Results for crystals of space group P4/mmm, densities

For 12 crystals of space group P4/mmm, I calculated densities with PBE in VASP 6.6.1, and the table collects them. Mean atomic masses are taken from the formulas rather than calculated.

| crystal | density (g/cm³) | mean atomic mass (u) |
|---|---|---|
| Re | 18.1 | 186 |
| Tl2Re | 13.7 | 198 |
| PtAs | 13.4 | 135 |
| Ti3Ta5 | 12.2 | 131 |
| RhRu2 | 11.4 | 102 |
| PdB | 9.1 | 59 |
| Ga3BiO4 | 6.8 | 60 |
| Mn2C | 6.8 | 41 |
| BeSe5 | 5.6 | 67 |
| TiTe2 | 5.3 | 101 |
| AlCu2 | 4.4 | 51 |
| Ca2Ge2N | 2.9 | 48 |

For Ca2Ge2N the density is 2.9 g/cm³, the lowest in the set, whereas Re reaches 18.1 g/cm³, the highest. Mostly, the crystals with a higher mean atomic mass also show a higher density. Against the tendency, TiTe2 and PdB stand the other way round in density: TiTe2 has the higher mean atomic mass (101 u vs. 59 u), but a density of 5.3 g/cm³, which is lower than 9.1 g/cm³. With 31.94 Å³ per atom against 10.70 Å³, the atoms of TiTe2 are spread out more than those of PdB. That explains why TiTe2 is the less dense crystal even though its atoms are heavier.

As a rule, PBE slightly overestimates volumes and therefore slightly underestimates densities.